This entry covers 10 crystals that contain lanthanum. Their refractive index, birefringence, band gap and density come from PBEsol calculations run in Quantum ESPRESSO.

| crystal | structure | long-wavelength refractive index | birefringence, extraordinary less ordinary index | band gap (eV) | density (g/cm³) |
|---|---|---|---|---|---|
| Cs2NaLaCl6 | Fm-3m | 1.67 | 0.000 | 5.08 | 3.269 |
| Cs2NaLaBr4Cl2 | I4/mmm | 1.73 | -0.026 | 4.44 | 3.765 |
| KLaTiO4 | P4/nmm | 2.13 | -0.131 | 2.44 | 4.928 |
| La2SO2 | P-3m1 | 2.32 | 0.009 | 2.97 | 5.926 |
| LaIO | P4/nmm | 2.21 | -0.160 | 3.26 | 5.997 |
| LaYO3 | R-3c | 2.15 | -0.139 | 4.25 | 6.048 |
| La2SeO2 | P-3m1 | 2.39 | 0.018 | 2.35 | 6.403 |
| Ba2LaSbO6 | R-3 | 2.10 | -0.028 | 4.06 | 6.553 |
| La2O3 | P-3m1 | 2.20 | -0.016 | 3.79 | 6.760 |
| Ba2LaTaO6 | R-3 | 2.17 | -0.029 | 3.70 | 7.232 |

The birefringence ranges from -0.160 for LaIO up to 0.018 for La2SeO2. Knowing the refractive index of a crystal in this table tells you little about its birefringence. LaIO and La2O3 have nearly the same refractive index (2.21 and 2.20) but clearly different birefringences (-0.160 and -0.016).